# Computed density and volume per atom for crystals that contain oxygen

Calculation setup: r2SCAN, code GPAW. The table gives density and volume per atom for 15 crystals that contain oxygen. The mean atomic mass is not a calculated result. It follows directly from the formula.

| crystal | structure | density (g/cm³) | volume per atom (Å³) | mean atomic mass (u) |
|---|---|---|---|---|
| BaIrO3 | cubic perovskite | 9.6 | 13.08 | 76 |
| Bi2O3 | P2_1/c | 9.2 | 16.75 | 93 |
| Bi2SO2 | P-3m1 | 8.6 | 18.51 | 96 |
| BiO2 | I4_1/amd | 7.6 | 17.45 | 80 |
| La5LuO9 | P3m1 | 7.1 | 15.86 | 68 |
| LuNbO4 | I4_1/amd | 6.6 | 13.95 | 55 |
| LaScTaNbO8 | I-4 | 6.5 | 12.48 | 49 |
| KLaHfTiO6 | F-43m | 6.5 | 12.87 | 50 |
| ZnCdO2 | P-6m2 | 6.4 | 13.53 | 52 |
| Ba3PbO | Pm-3m | 6.3 | 33.45 | 127 |
| Zr3GeO8 | Pmmm | 5.5 | 12.00 | 40 |
| AlAgO2 | Pna2_1 | 5.4 | 12.84 | 42 |
| TiGeO3 | cubic perovskite | 4.9 | 11.49 | 34 |
| ZrTi3O8 | P-4m2 | 4.1 | 12.14 | 30 |
| KAs4BrO6 | P6/mmm | 3.9 | 18.12 | 43 |

Crystals with a higher mean atomic mass tend to have a larger volume per atom as well, though not without exceptions. The tendency breaks for BaIrO3 and KAs4BrO6. Although the mean atomic mass of BaIrO3 (76 u) is higher than that of KAs4BrO6 (43 u), the volume per atom of BaIrO3 (13.08 Å³) is smaller than that of KAs4BrO6 (18.12 Å³). Volume per atom ranges from 11.49 Å³ for TiGeO3 to 33.45 Å³ for Ba3PbO.